We consider 10 crystals that contain phosphorus. Their maximum zone-centre phonon frequency without LO shift and lattice thermal conductivity at 300 K were calculated at the PET-OMat-S level with UPET and are listed in the table.

```json
[
  {"crystal": "AlGa2As2P", "structure": "I-4m2", "max. phonon at Γ, no LO shift (cm⁻¹)": 376.57, "lattice thermal conductivity at 300 K (W/(m K))": 33.7},
  {"crystal": "AlGa2P3", "structure": "I-4m2", "max. phonon at Γ, no LO shift (cm⁻¹)": 436.70, "lattice thermal conductivity at 300 K (W/(m K))": 41.1},
  {"crystal": "Al3Ga2InP6", "structure": "P3m1", "max. phonon at Γ, no LO shift (cm⁻¹)": 450.10, "lattice thermal conductivity at 300 K (W/(m K))": 28.8},
  {"crystal": "BaZn2P2", "structure": "P-3m1", "max. phonon at Γ, no LO shift (cm⁻¹)": 284.46, "lattice thermal conductivity at 300 K (W/(m K))": 3.6},
  {"crystal": "Ga2InAsP2", "structure": "P3m1", "max. phonon at Γ, no LO shift (cm⁻¹)": 347.97, "lattice thermal conductivity at 300 K (W/(m K))": 27.1},
  {"crystal": "AlGa3P4", "structure": "P-43m", "max. phonon at Γ, no LO shift (cm⁻¹)": 417.83, "lattice thermal conductivity at 300 K (W/(m K))": 49.8},
  {"crystal": "Ga4SbAs2P", "structure": "R3m", "max. phonon at Γ, no LO shift (cm⁻¹)": 336.31, "lattice thermal conductivity at 300 K (W/(m K))": 14.9},
  {"crystal": "Al2Ga3P5", "structure": "R3m", "max. phonon at Γ, no LO shift (cm⁻¹)": 455.37, "lattice thermal conductivity at 300 K (W/(m K))": 41.7},
  {"crystal": "Al3SbP2", "structure": "P3m1", "max. phonon at Γ, no LO shift (cm⁻¹)": 416.95, "lattice thermal conductivity at 300 K (W/(m K))": 24.1},
  {"crystal": "Al2SbP", "structure": "P3m1", "max. phonon at Γ, no LO shift (cm⁻¹)": 394.78, "lattice thermal conductivity at 300 K (W/(m K))": 26.4}
]
```

In general, the maximum zone-centre phonon frequency without LO shift is higher where the lattice thermal conductivity at 300 K is higher, with some exceptions. AlGa2As2P runs against this trend. Its lattice thermal conductivity at 300 K is higher than that of Al3SbP2 (33.7 W/(m K) against 24.1 W/(m K)), yet its maximum zone-centre phonon frequency without LO shift is lower (376.57 cm⁻¹ against 416.95 cm⁻¹). Averaged over the 7 crystals that contain aluminium, the lattice thermal conductivity at 300 K is 35.1 W/(m K). For the remaining crystals, the average is 15.2 W/(m K).